**Comparing density of states near the Fermi level and work function across films with (0001) faces**

The table lists the density of states near the Fermi level and work function of 18 films with (0001) faces. We calculate all values with r2SCAN in GPAW. The calculations use crystal structures that we relax beforehand with PBEsol.

| crystal | crystal structure | film | DOS within 0.2 eV of the Fermi level (states/eV per atom) | work function (eV) |
|---|---|---|---|---|
| HfCu2P2(0001) | P-3m1 | 12.2 Å | 0.1 | 4.439 |
| Ga3Pt2(0001) | – | 10 Å, Ga at the surface | 0.2 | 4.318 |
| AlGa2Pt2(0001) | – | 10 Å, Al at the surface | 0.2 | 4.175 |
| Te5S2(0001) | – | 14 Å, S at the surface | 0.3 | 5.481 |
| LaAu3(0001) | – | 7 Å, La at the surface | 0.3 | 3.626 |
| Ga2InPt2(0001) | – | 10 Å, In at the surface | 0.3 | 3.750 |
| Cu(0001) | hcp | 4.1 Å | 0.3 | 4.790 |
| InAg2(0001) | – | 8 Å, Ag at the surface | 0.3 | 4.174 |
| CuPd(0001) | – | 8 Å, Pd at the surface | 0.4 | 5.162 |
| Al(0001) | P6_3/mmc | 16.5 Å | 0.4 | 4.130 |
| CoCu(0001) | – | 8 Å, Cu at the surface | 0.5 | 4.983 |
| ReW4(0001) | R-3m | 13.6 Å | 0.5 | 4.011 |
| Pb(0001) | hcp | 14.6 Å | 0.6 | 3.820 |
| CoPd(0001) | – | 8 Å, Pd at the surface | 0.8 | 4.749 |
| IrRu(0001) | – | 9 Å, Ir at the surface | 0.8 | 5.437 |
| VSi2(0001) | P6_222 | 10.5 Å | 0.9 | 4.143 |
| Ti(0001) | – | 9 Å, Ti at the surface | 1.5 | 4.600 |
| Pd(0001) | hcp | 13.7 Å | 2.1 | 5.264 |

For this set of crystals, knowing the work function tells us little about the density of states near the Fermi level. The largest work function we find is that of Te5S2(0001), 5.481 eV, and the smallest work function is that of LaAu3(0001), 3.626 eV. For the work function, we find a mean of 5.058 eV among the 3 crystals that contain palladium and a mean of 4.392 eV among the others.